Listed below are 6 point defects in crystals that contain cobalt together with their change in volume per atom, maximum atomic spin moment and distance to the site's neighbours, as obtained from calculations with PBEsol in VASP 6.6.1.

```
crystal    crystal structure                      defect  change in volume (%)  max. spin moment of an atom (μB)  mean distance to neighbours (Å)
Co                       fcc                    12.5% Mn                  0.31                             1.960                           2.4499
Co2Rh                   P3m1                      25% Ni                 -2.22                             1.805                           2.5337
Co3NiSi8               Pm-3m  Mn-doped, cell of 24 atoms                  0.80                             0.469                           2.3125
FeCo7                 P4/mmm                    7.14% Au                  4.08                             2.474                           2.5388
FeCoNiPt                Pmmm                    12.5% Al                  0.75                             2.841                           2.6045
Fe3Co2Ni7               Pmm2                    7.14% Pt                  2.12                             2.825                           2.5260
```

The largest maximum atomic spin moment in the table belongs to FeCoNiPt with 12.5% Al (2.841 μB), whereas the smallest maximum atomic spin moment is found for Mn-doped Co3NiSi8 (0.469 μB). Crystals with a larger maximum atomic spin moment tend to have a larger distance to the site's neighbours as well, although the relation is not strict. The trend does not hold for all pairs. The maximum atomic spin moment of Co with 12.5% Mn is larger than that of Co2Rh with 25% Ni (1.960 μB against 1.805 μB), but its distance to the site's neighbours is smaller (2.4499 Å against 2.5337 Å). Taken as a group, the 3 crystals that contain iron have a mean maximum atomic spin moment of 2.713 μB, against 1.411 μB for the rest of the table.